Values of minimum direct gap, density and formation energy obtained for crystals that contain germanium

Using Quantum ESPRESSO with PBEsol, the minimum direct gap, density and formation energy were computed for 9 crystals that contain germanium. The table below summarises the results. It should be kept in mind that calculations of this kind did not establish that each crystal could be prepared, and some existed only in theory.

```
crystal          minimum direct gap (eV)  density (g/cm³)  formation energy (eV/atom)
Mg2SiGeO6 (R3)                     4.807            4.371                     -2.5365
HfZn2GeO6 (R3)                     2.944            7.452                     -2.1597
MgGeN2 (I-42d)                     2.590            4.403                     -0.6813
Si9Ge (R3m)                        1.336            2.667                      0.0068
Hf2GeN4 (Pm)                       1.300            7.815                     -1.0742
CaGaGeH (P3m1)                     0.826            4.516                     -0.4910
Si3GeSn2 (Imm2)                    0.497            4.381                      0.1264
GePbC2 (P-4m2)                     0.448            8.528                      1.0089
Ge5Te2Se2S (Cm)                    0.296            5.810                     -0.1800
```

Of the crystals in the table, GePbC2 had the highest formation energy, at 1.0089 eV/atom, and Mg2SiGeO6 the lowest, at -2.5365 eV/atom. On the whole, where the minimum direct gap was larger, the formation energy was lower. One exception was Si9Ge, whose minimum direct gap of 1.336 eV was larger than the 0.826 eV of CaGaGeH, while its formation energy, 0.0068 eV/atom, was higher than that of CaGaGeH, -0.4910 eV/atom. Si3GeSn2 and Ge5Te2Se2S formed another exception. Even though Si3GeSn2 showed a larger minimum direct gap than Ge5Te2Se2S (0.497 eV and 0.296 eV), the formation energy calculated for Si3GeSn2, 0.1264 eV/atom, was higher than the -0.1800 eV/atom calculated for Ge5Te2Se2S.